Crystals that contain sulfur and their density and volume per atom

The table lists the density and volume per atom of 13 crystals that contain sulfur, calculated with PBE in the unnamed code. The mean atomic mass listed in the table is obtained from the formula and does not depend on the calculations.

```
crystal           structure  density (g/cm³)  mean atomic mass (u)  volume per atom (Å³)
SnPb3S4                Fmm2             6.71                 108.6                  26.9
TlAgS2                P-4m2             5.90                  94.1                  26.5
ZnCd2SeS2             P-6m2             4.77                  72.2                  25.1
CdTeS4               I4/mmm             4.53                  61.4                  22.5
ZrInS3     cubic perovskite             4.27                  60.4                  23.5
ZnS3                  Fm-3m             4.17                  40.4                  16.1
SnSe2S4                Ama2             3.83                  57.8                  25.1
Mg3CdS4              P4/mmm             3.48                  39.2                  18.7
NaS3             Cu3Au type             2.81                  29.8                  17.6
Ga2SeS3              P6/mmm             2.56                  52.4                  34.0
BeS                    Pnma             2.11                  20.5                  16.2
Mg4S                  P-3m1             1.57                  25.9                  27.3
Mg4S                 I4/mcm             0.95                  25.9                  45.0
```

The density ranges from 0.95 g/cm³ for Mg4S (I4/mcm) to 6.71 g/cm³ for SnPb3S4. Density and mean atomic mass are positively correlated in this set: crystals whose density is higher mostly have a higher mean atomic mass. The trend does not hold for Mg3CdS4 and Ga2SeS3. Although the density of Mg3CdS4, 3.48 g/cm³, is higher than that of Ga2SeS3, 2.56 g/cm³, the mean atomic mass of Mg3CdS4 (39.2 u) is lower than that of Ga2SeS3 (52.4 u). The lower density of Ga2SeS3 compared with Mg3CdS4, despite its heavier atoms, follows from its volume per atom of 34.0 Å³, against 18.7 Å³. Density being mean atomic mass over volume per atom, no other factor is involved. Separating the 3 crystals that contain magnesium from the others gives mean densities of 2.00 g/cm³ and 4.17 g/cm³, respectively.